Isotopically pure lattice thermal conductivity at 300 K, maximum zone-centre phonon frequency without LO shift and mean nearest-neighbour distance in crystals of space group P3m1

For 19 crystals of space group P3m1, the isotopically pure lattice thermal conductivity at 300 K, maximum zone-centre phonon frequency without LO shift and mean nearest-neighbour distance were calculated with r2SCAN using the unnamed plane-wave code, and the results are collected in the following table.

```
crystal       lattice thermal conductivity at 300 K, single isotopes (W/(m K))  max. phonon at Γ, no LO shift (cm⁻¹)  mean nearest-neighbour distance (Å)
Cd2HgTe3                                                                     2                                 148.9                               2.8399
Cd3Te2S                                                                      4                                 262.0                               2.6899
Cd3Se2S                                                                      6                                 288.1                               2.6046
Al2GaInSb4                                                                  17                                 323.9                               2.6901
Al3GaIn2Sb6                                                                 15                                 324.0                               2.6991
Al5GaSb6                                                                    43                                 331.6                               2.6698
Zn3Cd3Se2S4                                                                  8                                 332.4                               2.4322
CuInS2                                                                       5                                 338.7                               2.3466
Zn6SeS5                                                                     20                                 338.7                               2.3434
Al2Ga4Sb3As3                                                                24                                 341.9                               2.5172
AlGaSbAs                                                                    21                                 363.6                               2.5275
Ga4AsP3                                                                     52                                 381.7                               2.3750
Ga5InP6                                                                     53                                 390.4                               2.3775
Al5GaAs6                                                                    53                                 392.4                               2.4572
Al3SbAsP                                                                    36                                 422.7                               2.4511
Al6As5P                                                                     58                                 444.3                               2.4341
Al5GaP6                                                                     56                                 486.8                               2.3695
ScIn5N6                                                                     64                                 638.7                               2.1445
AlGaInN3                                                                    84                                 775.2                               1.9481
```

The highest isotopically pure lattice thermal conductivity at 300 K in the table belongs to AlGaInN3 (84 W/(m K)), while Cd2HgTe3 has the lowest (2 W/(m K)). A higher isotopically pure lattice thermal conductivity at 300 K usually goes together with a higher maximum zone-centre phonon frequency without LO shift in this table. Not every pair follows this rule. With 17 W/(m K) against 5 W/(m K), Al2GaInSb4 has a higher isotopically pure lattice thermal conductivity at 300 K than CuInS2, but its maximum zone-centre phonon frequency without LO shift is lower: 323.9 cm⁻¹ compared with 338.7 cm⁻¹. Another case that runs against the tendency involves Al5GaSb6 and AlGaSbAs. The isotopically pure lattice thermal conductivity at 300 K is higher for Al5GaSb6, at 43 W/(m K), than for AlGaSbAs, at 21 W/(m K), whereas the maximum zone-centre phonon frequency without LO shift is lower for Al5GaSb6 (331.6 cm⁻¹) than for AlGaSbAs (363.6 cm⁻¹). In the series Al5GaP6 56 W/(m K), Al5GaAs6 53 W/(m K), Al5GaSb6 43 W/(m K), only one element changes, moving down a group of the periodic table, and the isotopically pure lattice thermal conductivity at 300 K falls at each step. The mean isotopically pure lattice thermal conductivity at 300 K is 5 W/(m K) among the 4 crystals that contain cadmium and 40 W/(m K) among those that do not.